MACE-MPA-0 calculations in MACE supply the surface energy and mean nearest-neighbour distance for the 15 films that contain scandium of this table.

| crystal | crystal structure | film | surface energy (J/m²) | mean nearest-neighbour distance (Å) |
|---|---|---|---|---|
| YSc2N3(001) | Cmcm | 9.3 Å | 1.14 | 2.19 |
| ScGaN2(11-20) | R-3m | 4.7 Å | 2.02 | 2.08 |
| YSc3InN5(010) | Imm2 | 9.2 Å | 1.10 | 2.24 |
| YScInN3(010) | Imm2 | 9.5 Å | 0.97 | 2.28 |
| ScNbGa2Sb2(010) | Amm2 | 3.9 Å | 0.91 | 2.78 |
| Sc2TaNbO8(010) | Cmmm | 6.9 Å | 0.40 | 1.99 |
| LaScSb(100) | I4/mmm | 9.0 Å | 0.83 | 3.12 |
| ScNbCo2Sb2(11-20) | R3m | 8.3 Å | 1.50 | 2.50 |
| ScAlO3(11-20) | R3c | 5.1 Å | 1.33 | 1.89 |
| Sc2HfGeO7(010) | Cm | 4.4 Å | 1.24 | 1.88 |
| MgSc(110) | CsCl type | 15.1 Å | 0.97 | 3.08 |
| YScN2(010) | C2/m | 5.0 Å | 2.41 | 2.18 |
| Sc2Ni2Sn(100) | P4/mbm | 7.1 Å | 1.30 | 2.60 |
| ScAlTeC(11-20) | R3m | 7.6 Å | 0.47 | 2.13 |
| YScO3(11-20) | P3m1 | 3.5 Å | 1.07 | 2.03 |

At 3.12 Å, the mean nearest-neighbour distance of LaScSb(100) is the largest in the table. That of Sc2HfGeO7(010), at 1.88 Å, is the smallest. The mean nearest-neighbour distance and the surface energy vary here without a clear connection. For YSc2N3(001) and YScN2(010), the mean nearest-neighbour distance is close, at 2.19 Å and 2.18 Å. The surface energy, at 1.14 J/m² and 2.41 J/m², is not.